Calculated defect formation energy, maximum shift of a host atom and outward shift of the neighbours of carbon vacancies

Calculations with MACE-MPA-0 in MACE gave the defect formation energy, maximum shift of a host atom and outward shift of the neighbours of the 14 carbon vacancies in this table.

\begin{tabular}{lrrrrr}
\hline
crystal & crystal structure & defect & defect formation energy (eV) & max. shift of a host atom (Å) & mean outward shift of neighbours (Å) \\
\hline
SiC & Imm2 & C vacancy (site 3 of 3), cell of 29 atoms & 1.1 & 0.5 & 0.218 \\
C & C2/m & C vacancy (site 3 of 4), cell of 31 atoms & 3.4 & 0.3 & 0.216 \\
SiSn3C4 & P-43m & C vacancy, cell of 31 atoms & 0.3 & 0.2 & -0.070 \\
Ti3Ta3C4N2 & P4mm & C vacancy (site 3 of 4), cell of 47 atoms & 0.6 & 0.1 & 0.089 \\
Si5PbC6 & P3m1 & C vacancy (site 5 of 6), cell of 35 atoms & 3.2 & 0.1 & -0.025 \\
GeSiC2 & P3m1 & C vacancy (next to 1 Ge and 3 Si), −1\% biaxial strain in the (0001) plane, cell of 31 atoms & 2.9 & 0.1 & -0.061 \\
Hf3WC4 & R-3m & C vacancy (next to 6 Hf), cell of 31 atoms & 1.3 & 0.1 & 0.081 \\
ZrTa4C5 & C2/m & C vacancy (next to 5 Ta and 1 Zr), cell of 29 atoms & 0.7 & 0.1 & 0.060 \\
Ge7C & P-43m & C vacancy, cell of 31 atoms & -0.4 & 0.1 & -0.080 \\
HfNbCN & R3m & C vacancy, cell of 27 atoms & 1.3 & 0.1 & 0.068 \\
HfTa4C5 & C2/m & C vacancy (next to 6 Ta), cell of 29 atoms & 0.7 & 0.1 & 0.054 \\
Ta2WMoC4 & Amm2 & C vacancy (next to 1 Mo, 3 Ta and 2 W), cell of 23 atoms & 1.2 & 0.1 & 0.009 \\
Zr2SnC & P6\_3/mmc & C vacancy, cell of 31 atoms & 3.0 & 0.0 & 0.044 \\
Ti3Ta3Al2C4 & P-3m1 & C vacancy (site 1 of 2), cell of 47 atoms & 2.3 & 0.0 & 0.025 \\
\hline
\end{tabular}

The highest defect formation energy belongs to the C vacancy in C, at 3.4 eV, and the lowest defect formation energy to the C vacancy in Ge7C, at -0.4 eV. The maximum shift of a host atom gives no clear guide to the defect formation energy here.

Each defect is neutral, and its energy is taken for atoms exchanged with the pure elements.